## Crystals that contain sulfur: density and minimum direct gap

This table gives 17 crystals that contain sulfur and their density and minimum direct gap. All values come from AM05 calculations run in SIESTA 5.4.2.

| crystal | structure | density (g/cm³) | minimum direct gap (eV) |
|---|---|---|---|
| Ge4Te2SeS | C2/m | 5.8 | 0.237 |
| Pb2SeS | P-4m2 | 5.8 | 0.949 |
| Zn5Hg3S8 | P3m1 | 5.6 | 0.683 |
| NaBiSeS | R3m | 5.5 | 1.527 |
| Zn2HgS3 | P3m1 | 5.4 | 0.836 |
| Cd2SeS | P-4m2 | 5.3 | 0.938 |
| Zn2CdHgS4 | Cm | 5.3 | 1.025 |
| ZnCd4Se3S2 | Imm2 | 5.2 | 0.905 |
| Cd3PbS4 | Amm2 | 5.1 | 1.703 |
| Sr2ZrSnS2O4 | I4/m | 5.0 | 2.531 |
| Zn4SeS3 | P3m1 | 4.4 | 1.747 |
| Mg3Zn4Se5S2 | R3m | 4.0 | 1.675 |
| ZrSF2 | P4/mmm | 3.2 | 1.188 |
| Si2TeS3 | C2 | 3.0 | 2.098 |
| Na2SO4 | Cmcm | 2.6 | 5.262 |
| Mg4Al6SO12 | I-43m | 2.5 | 4.129 |
| NaS | P-62m | 2.0 | 1.637 |

The table holds 3 crystals that contain oxygen. The mean density is 3.4 g/cm³ for these and 4.7 g/cm³ for the rest. Crystals with a higher density mostly have a smaller minimum direct gap.

Compare Sr2ZrSnS2O4 and NaS. The density is 5.0 g/cm³ for Sr2ZrSnS2O4 and 2.0 g/cm³ for NaS. The minimum direct gap is 2.531 eV for Sr2ZrSnS2O4 and 1.637 eV for NaS. So Sr2ZrSnS2O4 has the higher density but the larger minimum direct gap. The comparison of NaBiSeS with ZnCd4Se3S2 also runs against the tendency. The density of NaBiSeS is 5.5 g/cm³, and that of ZnCd4Se3S2 is 5.2 g/cm³. The minimum direct gap of NaBiSeS, however, is larger, at 1.527 eV compared with 0.905 eV.